### Crystals of three elements: density and volume per atom

For 16 crystals of three elements, the following table gives the density and volume per atom as calculated with rev-vdW-DF2 in CP2K 2026.2.

```
crystal,density (g/cm³),volume per atom (Å³)
WMoS6 (P4cc),4.0,24.2
TiSeS (C2/m),4.3,20.5
Li2AlRh (F-43m),4.4,13.5
CeYAl4 (F-43m),4.5,20.6
InCuF4 (C2/m),4.9,14.3
Li2HfF6 (P-31m),5.1,11.1
ZrWS4 (P-6m2),5.6,20.0
Sb4Te3Se3 (C2/m),5.9,30.9
WMoS4 (Pmma),6.3,17.9
Y3TlC (Pm-3m),6.8,23.5
SnPbTe2 (P4/mmm),6.9,34.8
ZrGeTe (P4/nmm),7.3,22.2
Hg4Se3S (P-43m),7.5,29.7
Ti3WC4 (R-3m),7.7,10.1
WSeS (Imm2),8.4,19.5
PtSeS (Cm),8.4,20.1
```

In this table, the density does not follow the volume per atom in any clear way. Dividing the mean atomic mass (in u) by the volume per atom (in Å³) and multiplying by 1.6605 gives the density in g/cm³. The volume per atom is largest for SnPbTe2, at 34.8 Å³, and smallest for Ti3WC4, at 10.1 Å³.